We calculated the formation energy, elastic constant C44 and density of 10 crystals of space group R-3 with MACE-MPA-0, using MACE 0.3.16, and collected the results in the table below. Keep in mind that these calculations say nothing about whether each crystal can actually be made. Some are known only on paper.

| crystal | formation energy (eV/atom) | C44 (GPa) | density (g/cm³) |
|---|---|---|---|
| La4Zr2HfO12 | -3.62 | 73 | 6.93 |
| SnPbB2O6 | -2.14 | 40 | 5.87 |
| GePbB2O6 | -2.10 | 40 | 5.81 |
| TiHgB2O6 | -2.31 | 10 | 5.58 |
| SiPbB2O6 | -2.39 | 44 | 5.52 |
| La2CoNiS6 | -1.15 | 22 | 5.20 |
| CaSnO3 | -2.42 | 52 | 4.96 |
| LiNbO3 | -2.63 | 15 | 4.18 |
| CsAuC2N2 | -0.18 | 5 | 3.63 |
| CaLi2Si2O6 | -2.57 | 1 | 2.26 |

The elastic constant C44 is highest for La4Zr2HfO12 (73 GPa) and lowest for CaLi2Si2O6 (1 GPa). Crystals with a higher density tend to have a higher elastic constant C44 as well, though not in every case.

The trend does not hold for TiHgB2O6 and CaSnO3. The density is 5.58 g/cm³ for TiHgB2O6 and 4.96 g/cm³ for CaSnO3, while the elastic constant C44 is 10 GPa for TiHgB2O6, which is lower than the 52 GPa of CaSnO3. TiHgB2O6 and SiPbB2O6 have nearly the same density (5.58 g/cm³ and 5.52 g/cm³), but clearly different elastic constants C44: 10 GPa for TiHgB2O6 and 44 GPa for SiPbB2O6.